### Density, maximum zone-centre phonon frequency without LO shift, transverse speed of sound and Young's modulus of crystals that contain germanium

The following table holds calculated density, maximum zone-centre phonon frequency without LO shift, transverse speed of sound and Young's modulus for 10 crystals that contain germanium. UPET was used with PET-OMAD-S for all of them. These calculations do not settle whether each crystal can be made. Several may exist only on paper.

```
crystal      structure  density (g/cm³)  max. phonon at Γ, no LO shift (cm⁻¹)  transverse speed of sound (km/s)  Young's modulus (GPa)
NbGe2           I4/mmm              8.3                                   205                              3.39                    231
La3Ge2N3O4        Immm              7.3                                   817                              3.89                    283
ZrSiGe4N8          R3m              6.0                                   945                              4.45                    304
Si4Ge3Pb2C3       P3m1              5.9                                   737                              2.86                    123
Ge4TeSe2S         C2/m              5.8                                   181                              2.40                     84
Cs2GeCS          P-6m2              5.0                                   546                              1.86                     44
ZnCuAgGeS4         I-4              4.7                                   357                              2.38                     71
Si7Ge5            P3m1              3.7                                   479                              3.54                    115
Mg2Ge           P4/nmm              3.3                                   305                              3.00                     75
Si14GeSn         P-42m              2.9                                   488                              3.95                    115
```

As a rule, a higher Young's modulus goes with a higher transverse speed of sound in this table. Not every pair follows the trend. For NbGe2, the Young's modulus is 231 GPa and the transverse speed of sound is 3.39 km/s. For Si14GeSn, they are 115 GPa and 3.95 km/s. So NbGe2 has the higher Young's modulus but the lower transverse speed of sound. ZrSiGe4N8 has the highest transverse speed of sound, with 4.45 km/s. Cs2GeCS has the lowest, with 1.86 km/s.